The table below lists the surface energy and mean nearest-neighbour distance of 10 films with (010) faces that contain platinum. I calculated all values with PET-OMat-S in UPET.

```
crystal         crystal structure    film  surface energy (J/m²)  mean nearest-neighbour distance (Å)
NiPtW(010)                   Imm2   9.4 Å                    2.9                               2.6084
CoNiPt(010)                  Imm2   9.1 Å                    2.3                               2.5206
FeCo2Pt3(010)                C2/m   3.8 Å                    2.1                               2.5089
PtIrSi2(010)               Pmc2_1  12.0 Å                    2.0                               2.3739
Al2CoPt2(010)                Imm2   7.4 Å                    1.7                               2.4583
Pt2SiGe(010)               Pmc2_1  18.3 Å                    1.5                               2.4314
Pd5PtSi3(010)                Amm2  22.4 Å                    1.4                               2.4486
TiPtGe2(010)               Pmc2_1   6.4 Å                    1.3                               2.5435
La2AuPt(010)                 Amm2   3.9 Å                    0.8                               2.9019
Rb4PdPtC4(010)               C2/m   5.3 Å                    0.2                               2.0965
```

As far as this table goes, the mean nearest-neighbour distance does not follow the surface energy in any recognisable way. I find the largest mean nearest-neighbour distance for La2AuPt(010), 2.9019 Å, and the smallest for Rb4PdPtC4(010), 2.0965 Å.